Computed mean nearest-neighbour distance and formation energy of crystals of two elements

Using SIESTA with vdW-DF, I obtained mean nearest-neighbour distance and formation energy for 9 crystals of two elements. These are listed in the table.

| crystal | structure | mean nearest-neighbour distance (Å) | formation energy (eV/atom) |
|---|---|---|---|
| LiMg | CsCl type | 2.9911 | -0.079 |
| ScTi5 | P-62m | 2.9224 | 0.020 |
| NbRe | Cmme | 2.7422 | -0.022 |
| NbSi2 | Cmcm | 2.5628 | -0.216 |
| CaF2 | P4/mmm | 2.4204 | -4.150 |
| HfN | rock salt | 2.2966 | -1.892 |
| ZrO2 | P4_2/nmc | 2.0924 | -3.615 |
| IrO2 | rutile | 1.9922 | -0.987 |
| SiO2 | I4_1/amd | 1.7840 | -2.511 |

I find the largest mean nearest-neighbour distance for LiMg (2.9911 Å) and the smallest for SiO2 (1.7840 Å). On the whole, a larger mean nearest-neighbour distance goes with a higher formation energy in this table. This does not hold for CaF2 and IrO2. Although CaF2 has the larger mean nearest-neighbour distance (2.4204 Å against 1.9922 Å), its formation energy of -4.150 eV/atom is lower than that of IrO2, -0.987 eV/atom.